**Calculated defect formation energy, maximum shift of a host atom and maximum gap near the Fermi level of point defects in crystals that contain scandium**

Below are the defect formation energy, maximum shift of a host atom and maximum gap near the Fermi level of 7 point defects in crystals that contain scandium, as calculated using PBE in VASP 6.6.1.

```
crystal   crystal structure                                      defect  defect formation energy (eV)  max. shift of a host atom (Å)  max. gap near the Fermi level (eV)
ScAlN2                P-4m2                Al vacancy, cell of 31 atoms                         8.424                            0.5                               2.390
ScGa3O6               P-3m1           Ga interstitial, cell of 31 atoms                         3.836                            1.1                               1.679
ScZnInO4                R3m           Cu interstitial, cell of 29 atoms                         3.137                            0.5                               0.464
ScAlO3                  R3c                Al vacancy, cell of 39 atoms                        11.642                            0.3                               4.273
Sc3InN4               Pm-3m         In-on-Sc antisite, cell of 32 atoms                         4.511                            0.1                               0.610
ScInN2                 R-3m         Sc-on-In antisite, cell of 32 atoms                        -4.220                            0.1                               1.080
YSc3O6                   R3  Sc vacancy (site 1 of 3), cell of 39 atoms                        13.014                            0.4                               3.912
```

On the whole, crystals with a higher defect formation energy also have a larger maximum gap near the Fermi level. This does not hold for every pair. The Cu interstitial in ScZnInO4 has the higher defect formation energy (3.137 eV against -4.220 eV for the Sc-on-In antisite in ScInN2), yet its maximum gap near the Fermi level is smaller: 0.464 eV against 1.080 eV. Averaged over the 3 crystals that contain indium, the maximum gap near the Fermi level is 0.718 eV. For the others the mean is 3.063 eV. Defect energies are given for neutral defects, with atoms exchanged with the pure elements.